**C-axis Drude plasma energy, formation energy and lattice parameter a across crystals of space group I4mm that contain nitrogen**

We ran PBEsol calculations in VASP on 13 crystals of space group I4mm that contain nitrogen, and what you see in the table are the resulting c-axis Drude plasma energy, formation energy and lattice parameter a.

| crystal | c-axis Drude plasma energy (eV) | formation energy (eV/atom) | a (Å) |
|---|---|---|---|
| TiTaNbN3 | 8.262 | -1.430 | 3.0638 |
| Ti2NbC2N | 5.845 | -1.170 | 3.0622 |
| HfTaNbN3 | 5.396 | -1.440 | 3.1185 |
| ZrHf2CN2 | 5.390 | -1.698 | 3.2121 |
| Nb2VCN2 | 5.351 | -0.973 | 3.0669 |
| HfTi2C2N | 5.252 | -1.259 | 3.1153 |
| Ti2VC2N | 4.280 | -1.127 | 2.9675 |
| Zr2NbCN2 | 4.014 | -1.410 | 3.2034 |
| Hf2NbCN2 | 3.813 | -1.463 | 3.1714 |
| ZrHfCrN3 | 3.576 | -1.483 | 3.1436 |
| Ti2VCN2 | 3.451 | -1.390 | 2.9592 |
| Hf2VCN2 | 3.080 | -1.361 | 3.1334 |
| ZrHfVN3 | 2.745 | -1.656 | 3.1210 |

Among these crystals, TiTaNbN3 has the highest c-axis Drude plasma energy, 8.262 eV, while ZrHfVN3 has the lowest, 2.745 eV. Knowing the c-axis Drude plasma energy of a crystal in this table doesn't really tell you much about its lattice parameter a. Take the 6 crystals that contain niobium. Their mean c-axis Drude plasma energy is 5.447 eV. For the remaining crystals it's 3.968 eV. It is worth keeping in mind that some of these crystals exist only on paper. The calculations say nothing about whether each one can actually be made.